# Formation energy and lattice parameter a of crystals with the cubic Laves structure

Each row is one of 15 crystals with the cubic Laves structure. The columns give formation energy and lattice parameter a. Every value was calculated with PET-OMat-S, using UPET.

```
crystal  formation energy (eV/atom)  a (Å)
TiZn2                         -0.20  7.141
Zn2Pb                          0.09  7.986
TaV2                          -0.12  7.135
KP2                            0.05  7.861
ThOs2                         -0.26  7.732
LaRu2                         -0.09  7.704
ZrCo2                         -0.33  6.900
In2Pb                          0.07  8.917
YAl2                          -0.55  7.877
GdPt2                         -1.11  7.726
ThFe2                         -0.01  7.372
HfZn2                         -0.22  7.347
NbCu2                          0.10  6.935
ZrAl2                         -0.53  7.524
LaZn2                         -0.33  8.000
```

In2Pb has the largest lattice parameter a in the table: 8.917 Å. ZrCo2 has the smallest: 6.900 Å. Knowing the formation energy of a crystal here says little about its lattice parameter a.